Crystals that contain antimony: volume per atom and density

We calculated the volume per atom and density of 11 crystals that contain antimony. The method was PET-OMAD-S, and the program was UPET 0.3.1. Unlike the other columns, the mean atomic mass is not computed. It is fixed by the composition.

```
crystal       structure  volume per atom (Å³)  density (g/cm³)  mean atomic mass (u)
LiSbS2             R-3m                 19.80             4.04                 48.21
Cu6SbAsS8            Pm                 18.33             4.73                 52.15
Al3GaSb4           Pmm2                 27.82             4.76                 79.71
AlInSbAs           P3m1                 28.60             4.91                 84.62
ScAl2Ga4SbN8      I-4m2                 12.29             5.17                 38.23
AlSb          NiAs type                 23.07             5.35                 74.37
In4Sb3P            P3m1                 32.16             5.52                106.94
SrZn2SbAs          P3m1                 24.06             5.73                 83.01
Sb4Te3Se3            C2                 29.18             6.30                110.68
In2BiSb           P-4m2                 36.22             6.42                140.09
In3Ag3SnSb         Pmm2                 22.77             8.28                113.57
```

Crystals with a higher mean atomic mass tend to have a larger volume per atom. The trend is not strict. In3Ag3SnSb and Al3GaSb4 run against this trend. In3Ag3SnSb has the higher mean atomic mass (113.57 u against 79.71 u). Yet its volume per atom is smaller, at 22.77 Å³ against 27.82 Å³. The 4 crystals that contain indium have a mean volume per atom of 29.94 Å³. For the others, the mean is 22.08 Å³. Of all crystals listed, In2BiSb has the largest volume per atom (36.22 Å³). ScAl2Ga4SbN8 has the smallest volume per atom (12.29 Å³).